Computed elastic constant C13 and elastic constant C11 of crystals of space group I-4

This table collects calculated values of elastic constant C13 and elastic constant C11 for 14 crystals of space group I-4. The calculations used MACE-MPA-0 as implemented in MACE.

```
crystal,C13 (GPa),C11 (GPa)
Li2CdSiS4,32.51,60
MgHgGe2As4,43.62,74
AlGa4N5,121.30,263
MgZnCd2Se4,38.00,57
AlAgSnTe4,21.39,34
MgCdSi2P4,66.74,126
BPS4,27.96,68
AlPS4,21.39,46
ZnCu2SnO4,97.48,111
LiCdPO4,45.96,86
MgCd4O5,89.29,120
Si9Ge,63.74,138
Al2CuAgS4,57.98,86
LuScTa2O8,62.09,214
```

At 263 GPa, the elastic constant C11 of AlGa4N5 is the highest in the table. At the other end stands AlAgSnTe4, with 34 GPa. The elastic constant C13 broadly follows the elastic constant C11.

The tendency does not hold for LuScTa2O8 and ZnCu2SnO4. Although the elastic constant C11 is higher for LuScTa2O8, at 214 GPa compared with 111 GPa, its elastic constant C13 of 62.09 GPa is lower than the 97.48 GPa of ZnCu2SnO4. Averaged over the 4 crystals that contain sulfur, the elastic constant C11 is 65 GPa. For the remaining crystals the mean is 122 GPa.